# Table of sheets that contain indium with energy above the bulk, band gap, ionisation energy and electron affinity

What follows is a table of 12 sheets that contain indium. The energy above the bulk, band gap, ionisation energy and electron affinity in it were calculated at the rev-vdW-DF2 level with VASP.

```
crystal	form	energy above the bulk (J/m²)	band gap (eV)	ionisation energy (eV)	electron affinity (eV)
InS	single layer	0.26	1.76	6.6	4.82
InB2N3	3 layers	0.43	2.08	5.6	3.54
Ga3In3Se4S2	single layer	0.25	1.55	6.1	4.57
In2SeS	single layer	0.25	1.62	6.3	4.73
InSe	single layer	0.25	1.49	6.2	4.69
MgIn2Se4	single layer	0.25	0.70	5.5	4.80
GaInS3	single layer	0.27	1.97	6.9	4.95
InSiTe3	2 layers	0.30	0.56	5.3	4.76
InBr3	2 layers	0.19	2.56	7.3	4.79
InBr	3 layers	0.33	1.32	4.7	3.34
InI	3 layers	0.36	1.52	4.9	3.38
In2Te5	single layer	0.32	1.05	5.2	4.11
```

- The largest band gap in the table belongs to InBr3 (2.56 eV). The smallest belongs to InSiTe3 (0.56 eV).
- Band gap and ionisation energy broadly move in the same direction in this set: a larger band gap tends to come with a higher ionisation energy.
- Compare InB2N3 with In2SeS. Although InB2N3 has the larger band gap, 2.08 eV against 1.62 eV, its ionisation energy of 5.6 eV is lower than that of In2SeS, 6.3 eV.
- We see the same kind of exception with InBr and InSiTe3. Although the band gap of InBr is larger (1.32 eV against 0.56 eV), its ionisation energy is lower: 4.7 eV for InBr versus 5.3 eV for InSiTe3.